## Crystals of space group R3m that contain sulfur: band gaps

For 7 crystals of space group R3m that contain sulfur, band gaps were calculated with LAK, using VASP 6.6.1. Structures had been relaxed with PBEsol before these calculations. The atomic mass column is taken from the chemical formula alone.

```
crystal     mean atomic mass (u)  band gap (eV)
Hg5SeS4                      121          0.000
CdHg4S5                      108          0.355
Cd5Te2SeS2                    96          0.679
Cd5SeS4                       77          1.549
Zn4Se3S                       66          2.450
CrAgS2                        56          1.447
Zn5SeS4                       53          2.674
```

Of all crystals here, Zn5SeS4 has the largest band gap and Hg5SeS4 the smallest. A lower mean atomic mass is mostly found in crystals whose band gap is larger. Compare Cd5SeS4 and CrAgS2: the band gap is larger for Cd5SeS4 (1.549 eV, against 1.447 eV), but the mean atomic mass is higher (77 u, against 56 u).